Notes on crystals that contain lithium: minimum direct gap and formation energy

This table gives the minimum direct gap and formation energy of 12 crystals that contain lithium. The values are results of calculations with PBE in CP2K.

| crystal | structure | minimum direct gap (eV) | formation energy (eV/atom) |
|---|---|---|---|
| Li2TaNbO6 | Pmm2 | 2.085 | −2.61 |
| Li3Ta2NbO9 | P-3m1 | 2.089 | −2.58 |
| LiTi2BiO6 | P4/mmm | 2.320 | −2.33 |
| BaLiH3 | cubic perovskite | 2.646 | −0.54 |
| SrLi2Ta2O7 | I4/mmm | 2.751 | −2.88 |
| Li2MgTa2O7 | I4/mmm | 2.884 | −2.62 |
| Li4AgCl5 | R-3m | 3.304 | −1.59 |
| Li2HfWO6 | C2 | 3.558 | −2.62 |
| NaLiC2 | C2/c | 3.574 | 0.06 |
| LiNbGeO5 | Pnma | 3.680 | −2.18 |
| LiTaO3 | Cmcm | 3.932 | −2.64 |
| CsLiMoO4 | I-4 | 4.399 | −2.18 |

The table gives no sign of a clear link between the formation energy and the minimum direct gap. The crystals Li2TaNbO6 and LiTaO3 have almost equal formation energy (−2.61 eV/atom and −2.64 eV/atom). Yet their minimum direct gap is clearly different (2.085 eV and 3.932 eV).